## Results for films that contain tellurium: ionisation energy and minimum direct gap

Below are ionisation energy and minimum direct gap for 18 films that contain tellurium, as obtained from calculations with HSE06 in VASP 6.6.1. Relaxation of the structures had been done separately with r2SCAN.

| crystal | crystal structure | film | ionisation energy (eV) | minimum direct gap (eV) |
|---|---|---|---|---|
| SnPbTeSe(100) | P4/nmm | 6.6 Å | 4.50 | 0.944 |
| SnPbTe2(110) | P4/mmm | 12.7 Å | 4.50 | 1.104 |
| Sn2Te5(010) | C2/m | 6.4 Å | 4.64 | 0.414 |
| InBiTe2(11-20) | R-3m | 4.5 Å | 4.68 | 1.111 |
| CdPb4Te5(110) | I4/m | 7.1 Å | 4.70 | 1.563 |
| Ge2Sb2Te5(010) | Cm | 12.0 Å | 4.78 | 0.885 |
| PbTe(010) | NiAs type | 11.6 Å | 4.98 | 0.788 |
| Pb4Te2SeS(010) | C2/m | 4.4 Å | 5.15 | 2.080 |
| Pb2TeS(11-20) | R-3m | 4.4 Å | 5.18 | 2.273 |
| Ge2TeSe(010) | Cm | 8.1 Å | 5.21 | 1.445 |
| Cd2TeSe(100) | P4/nmm | 8.3 Å | 5.34 | 1.719 |
| CdPbTeSe(11-20) | R3m | 6.4 Å | 5.38 | 2.453 |
| Zn5TeS4(100) | I-4m2 | 7.8 Å | 5.58 | 2.413 |
| HgCdTe2(11-20) | R3m | 4.7 Å | 5.66 | 2.284 |
| Cd2HgTe2Se(11-20) | P3m1 | 9.0 Å | 5.80 | 1.758 |
| Zn5Te4Se(010) | Cm | 8.5 Å | 5.84 | 2.755 |
| Zn2TeSe(11-20) | R3m | 8.3 Å | 5.97 | 2.680 |
| Cd4Te2SeS(11-20) | R3m | 4.4 Å | 6.13 | 2.807 |

The largest minimum direct gap in the table belongs to Cd4Te2SeS(11-20) (2.807 eV), the smallest to Sn2Te5(010) (0.414 eV). Crystals with a higher ionisation energy tend to have a larger minimum direct gap as well. The tendency does not hold for PbTe(010) compared with SnPbTe2(110). With ionisation energy values of 4.98 eV and 4.50 eV, their minimum direct gaps are 0.788 eV and 1.104 eV, so the minimum direct gap of PbTe(010) is smaller. Cd2HgTe2Se(11-20) and Zn5Te4Se(010) are nearly matched in ionisation energy, at 5.80 eV and 5.84 eV. Their minimum direct gap values, 1.758 eV and 2.755 eV, are not. Averaged over the 3 entries that contain tin, the minimum direct gap is 0.821 eV, compared with 1.934 eV for the rest.